Computed mean nearest-neighbour distance, formation energy and net spin moment per atom of crystals of four elements

The table below lists the mean nearest-neighbour distance, formation energy and net spin moment per atom of 6 crystals of four elements, all calculated with PBEsol in GPAW.

\begin{tabular}{lrrr}
\hline
crystal & mean nearest-neighbour distance (Å) & formation energy (eV/atom) & net moment per atom (μB) \\
\hline
Mn2CoNiGe2 (P-6m2) & 2.393 & -0.23 & 0.9 \\
MnCoCu3Pd3 (P-4m2) & 2.580 & 0.02 & 0.8 \\
MnFeW4B4 (P4/m) & 2.126 & -0.45 & 0.4 \\
Sc2CoSnO6 (P-6m2) & 2.013 & -2.29 & 0.3 \\
Ba2TaVO6 (P4/mmm) & 2.150 & -2.91 & 0.2 \\
Hf2TiVO8 (Pm) & 1.867 & -2.98 & 0.1 \\
\hline
\end{tabular}

The net spin moment per atom and the formation energy tend to move together. A larger net spin moment per atom usually comes with a higher formation energy, but not in every case. Mn2CoNiGe2 does not fit this tendency: its net spin moment per atom is larger than that of MnCoCu3Pd3 (0.9 μB against 0.8 μB), yet its formation energy is lower (-0.23 eV/atom against 0.02 eV/atom). The mean net spin moment per atom is 0.2 μB for the 3 crystals that contain oxygen and 0.7 μB for all the others. The net spin moment per atom spans from 0.1 μB for Hf2TiVO8 up to 0.9 μB for Mn2CoNiGe2. A calculation of this kind does not establish that each crystal can be made, and some of these are known only on paper.